Listed below are gap between filled and empty levels and maximum atomic spin moment for 13 point defects in crystals that contain selenium. None of the values is measured, since all come from PBE0 calculations in VASP. All calculations start from structures that had been relaxed with r2SCAN.

```
crystal    crystal structure                                      defect  gap between filled and empty levels (eV)  max. spin moment of an atom (μB)
Tl3AsSe3                 R3m         Se-on-As antisite, cell of 28 atoms                                      1.10                             0.123
Mg4CdSe5                 R3m  Mg vacancy (site 3 of 4), cell of 29 atoms                                      0.63                             0.305
Na3AsSe3                 R3c                  Si-doped, cell of 28 atoms                                      2.32                             0.201
Sc2MnSe4              spinel                Sc vacancy, cell of 27 atoms                                      0.00                             4.442
MgHgSe2                 P3m1                                    5.56% Sb                                      1.24                             0.277
Hg3Te2Se               I-4m2                  As-doped, cell of 30 atoms                                      0.63                             0.174
Cr2CdSe4              spinel                  Ti-doped, cell of 28 atoms                                      1.82                             3.251
ThSeO                 P4/nmm                  As-doped, cell of 24 atoms                                      1.13                             0.311
CrAgSe2                  R3m                  Rb-doped, cell of 28 atoms                                      1.48                             3.291
Ga2Se3                    Cc                                    8.33% Ge                                      1.19                             0.159
Mg5Te3Se2               C2/m  Te vacancy (site 2 of 2), cell of 39 atoms                                      0.98                             0.000
Cd8SeS7                 Cmmm  Cd vacancy (site 4 of 4), cell of 31 atoms                                      0.00                             0.185
Cd3TeSe2              Cmc2_1                  Sb-doped, cell of 36 atoms                                      1.04                             0.239
```

The maximum atomic spin moment varies without a clear dependence on the gap between filled and empty levels.